**Elastic constant C44 and bulk modulus of crystals of space group R3m that contain tin**

This table covers 10 crystals of space group R3m that contain tin. The columns give elastic constant C44 and bulk modulus, calculated with MACE-MPA-0 in MACE 0.3.16. Some of these crystals exist only on paper. Calculations of this kind cannot tell which ones can be made.

| crystal | C44 (GPa) | bulk modulus (GPa) |
|---|---|---|
| Si2Sn3 | 15.87 | 56.2 |
| Cd4SnTeS4 | 25.37 | 58.3 |
| Cu4SnAs10 | 13.93 | 46.4 |
| SiSn2Pb7 | 6.06 | 30.2 |
| ScTaPd2Sn2 | 36.30 | 120.1 |
| YNbNi2Sn2 | 61.57 | 116.8 |
| GeSn2Pb2 | 7.18 | 32.4 |
| Ge4Sn | 26.26 | 62.7 |
| YTaNi2Sn2 | 57.47 | 114.4 |
| GeSn9 | 9.68 | 36.7 |

A higher bulk modulus mostly goes with a higher elastic constant C44. ScTaPd2Sn2 does not follow this. Its bulk modulus is higher than that of YNbNi2Sn2, 120.1 GPa against 116.8 GPa. Yet its elastic constant C44 is lower: 36.30 GPa against 61.57 GPa. 3 crystals contain germanium. Their mean bulk modulus is 43.9 GPa. For the others it is 77.5 GPa.